The table below lists the density of states near the Fermi level, outward shift of the neighbours and defect formation energy of 6 point defects in crystals that contain selenium, all calculated with PBEsol in the unnamed code.

```
crystal     crystal structure                                                       defect  DOS within 0.4 eV of the Fermi level (states/eV per atom)  mean outward shift of neighbours (Å)  defect formation energy (eV)
Cd2SeS                 P4/mmm                                  S vacancy, cell of 31 atoms                                                        0.1                                 0.149                          1.68
Sn4TeSe2S5                 Cm             Se-on-S antisite (site 3 of 4), cell of 24 atoms                                                        0.2                                 0.012                          0.20
GeSb2Se4                 R-3m  Ge-on-Se antisite (next to 3 Ge and 3 Se), cell of 28 atoms                                                        0.4                                -0.113                          0.12
Ti3SeS5                     –             S vacancy (site 2 of 5), sheet, cell of 26 atoms                                                        0.4                                 0.306                          2.06
ZnGaAgSe3                  Cm                          Zn-on-Ga antisite, cell of 36 atoms                                                        0.2                                 0.006                          0.30
FeCuSe2                 P-42m                                 Fe vacancy, cell of 31 atoms                                                        0.5                                -0.051                          1.32
```

There is a general tendency for the outward shift of the neighbours to be larger where the defect formation energy is higher, with some exceptions. The Fe vacancy in FeCuSe2 and the Se-on-S antisite in Sn4TeSe2S5 go against it. The defect formation energy of the Fe vacancy in FeCuSe2 is higher than that of the Se-on-S antisite in Sn4TeSe2S5 (1.32 eV and 0.20 eV), but the outward shift of the neighbours of the Fe vacancy in FeCuSe2 is smaller: -0.051 Å compared with 0.012 Å. The mean outward shift of the neighbours is 0.156 Å among the 3 crystals that contain sulfur and -0.053 Å among the remaining ones. Defect energies are for neutral defects, with atoms exchanged with the pure elements.